Below are the mean nearest-neighbour distance, density and formation energy of 10 crystals that contain germanium. The calculations used PBEsol as implemented in Quantum ESPRESSO.

```
crystal      structure  mean nearest-neighbour distance (Å)  density (g/cm³)  formation energy (eV/atom)
GeSn2Pb4C        P-4m2                                2.647              7.7                       0.680
TiGeC2          P6_3mc                                1.992              4.8                       0.196
Si12GeSn           R3m                                2.366              3.0                       0.053
CdCu2GeS4         Ama2                                2.285              4.7                      -0.347
W2Mo2Si5Ge3         Pm                                2.597              9.2                      -0.355
TiNbGe2           Pmmm                                2.622              7.4                      -0.424
TaSiGe          P3_212                                2.608             10.4                      -0.427
GeO2          fluorite                                2.068              6.4                      -1.099
GeO2            P6_222                                1.736              3.5                      -1.607
ZrSiGe2O8           P1                                1.719              3.2                      -2.331
```

The mean nearest-neighbour distance is largest for GeSn2Pb4C, at 2.647 Å, and smallest for ZrSiGe2O8, at 1.719 Å. Crystals with a larger mean nearest-neighbour distance mostly have a higher density as well.

Si12GeSn and TiGeC2 run counter to this tendency. The mean nearest-neighbour distance of Si12GeSn (2.366 Å) exceeds that of TiGeC2 (1.992 Å), whereas the density of Si12GeSn (3.0 g/cm³) is lower than that of TiGeC2 (4.8 g/cm³). GeSn2Pb4C and TaSiGe also go against the tendency. With 2.647 Å, GeSn2Pb4C has a larger mean nearest-neighbour distance than TaSiGe with 2.608 Å. Its density is nevertheless lower: 7.7 g/cm³ against 10.4 g/cm³. Similar mean nearest-neighbour distances do not guarantee similar densities: TiNbGe2 has 2.622 Å and 7.4 g/cm³, TaSiGe has 2.608 Å and 10.4 g/cm³.